For 14 point defects in crystals that contain cadmium, the change in volume per atom and distance to the site's neighbours were calculated with SevenNet at the SevenNet-l3i5 level. The results are given in the table.

```json
[
  {"crystal": "Zn4CdTeS4", "crystal structure": "R3m", "defect": "25% Ga", "change in volume (%)": 3.480, "mean distance to neighbours (Å)": 2.434},
  {"crystal": "MnCdTe2", "crystal structure": "Cmmm", "defect": "I-doped, cell of 32 atoms", "change in volume (%)": 2.166, "mean distance to neighbours (Å)": 3.172},
  {"crystal": "GaCdPd10As2", "crystal structure": "Pmmm", "defect": "5% Ag", "change in volume (%)": 0.791, "mean distance to neighbours (Å)": 2.698},
  {"crystal": "Ta2Cd2O7", "crystal structure": "Fd-3m", "defect": "Li-doped, cell of 44 atoms", "change in volume (%)": 0.622, "mean distance to neighbours (Å)": 2.119},
  {"crystal": "Cd8SeS7", "crystal structure": "Cmmm", "defect": "7.14% P", "change in volume (%)": 0.542, "mean distance to neighbours (Å)": 2.735},
  {"crystal": "ZnCdSn2O6", "crystal structure": "R3", "defect": "Sb-doped, cell of 40 atoms", "change in volume (%)": 0.535, "mean distance to neighbours (Å)": 2.046},
  {"crystal": "CdSe", "crystal structure": "Cmc2_1", "defect": "25% As, −0.8% biaxial strain in the (11-20) plane", "change in volume (%)": 0.436, "mean distance to neighbours (Å)": 2.623},
  {"crystal": "Cd2SeS", "crystal structure": "P3m1", "defect": "P-doped, cell of 36 atoms", "change in volume (%)": 0.422, "mean distance to neighbours (Å)": 2.557},
  {"crystal": "Cr2CdS4", "crystal structure": "spinel", "defect": "12.5% P", "change in volume (%)": 0.263, "mean distance to neighbours (Å)": 2.400},
  {"crystal": "Cd5HgSe5S", "crystal structure": "R3", "defect": "P-doped, cell of 48 atoms", "change in volume (%)": -0.263, "mean distance to neighbours (Å)": 2.555},
  {"crystal": "Mg2Cd2Te3Se", "crystal structure": "C2", "defect": "Al-doped, cell of 32 atoms", "change in volume (%)": -1.202, "mean distance to neighbours (Å)": 2.633},
  {"crystal": "CdAg2SnSe2S2", "crystal structure": "Fmm2", "defect": "25% Zn", "change in volume (%)": -1.729, "mean distance to neighbours (Å)": 2.465},
  {"crystal": "MgZn3Cd4O8", "crystal structure": "Pm", "defect": "12.5% Ga", "change in volume (%)": -2.040, "mean distance to neighbours (Å)": 1.911},
  {"crystal": "CdPb4Se5", "crystal structure": "I4/mmm", "defect": "12.5% Al", "change in volume (%)": -2.480, "mean distance to neighbours (Å)": 2.854}
]
```

No clear relation between the change in volume per atom and the distance to the site's neighbours is apparent in this table.